Computed elastic constant C12, Young's modulus and Poisson's ratio for crystals that contain aluminium

Below are calculated values for 15 crystals that contain aluminium. The table gives the elastic constant C12, Young's modulus and Poisson's ratio, computed with MACE-MPA-0 in MACE 0.3.16.

| crystal | C12 (GPa) | Young's modulus (GPa) | Poisson's ratio |
|---|---|---|---|
| AlRhIr (P3m1) | 146 | 253.66 | 0.309 |
| Al3NiPtRu (P4mm) | 150 | 202.00 | 0.322 |
| AlNi (CsCl type) | 150 | 184.83 | 0.320 |
| TiAlNi4 (F-43m) | 129 | 181.56 | 0.314 |
| Nb3Al (R-3m) | 136 | 150.76 | 0.357 |
| LuAl3 (Cu3Au type) | 47 | 147.02 | 0.194 |
| Al2TeC (I-42d) | 57 | 108.03 | 0.284 |
| AlNiCu2 (F-43m) | 142 | 100.11 | 0.384 |
| AlFe6Ge2 (P-62m) | 141 | 97.46 | 0.392 |
| AlCu2Mo (F-43m) | 159 | 85.40 | 0.412 |
| Ti3AlCu4 (Im-3m) | 114 | 68.24 | 0.401 |
| Al5BSb6 (P3m1) | 42 | 65.21 | 0.311 |
| AlGaSe3 (R32) | 59 | 62.06 | 0.345 |
| AlIn2SbAs2 (I-4m2) | 26 | 59.43 | 0.314 |
| Mn2AlGaPb2 (P4mm) | 19 | 52.38 | 0.260 |

The Young's modulus is highest for AlRhIr (253.66 GPa) and lowest for Mn2AlGaPb2 (52.38 GPa). The Young's modulus and the elastic constant C12 tend to rise together. A higher Young's modulus usually comes with a higher elastic constant C12. Compare TiAlNi4 with AlCu2Mo. The Young's modulus is 181.56 GPa for TiAlNi4 and 85.40 GPa for AlCu2Mo. The elastic constant C12 is 129 GPa for TiAlNi4 and 159 GPa for AlCu2Mo, so it is lower for the crystal with the higher Young's modulus. The mean Young's modulus is 167.12 GPa for the 4 crystals that contain nickel, and 104.51 GPa for the others.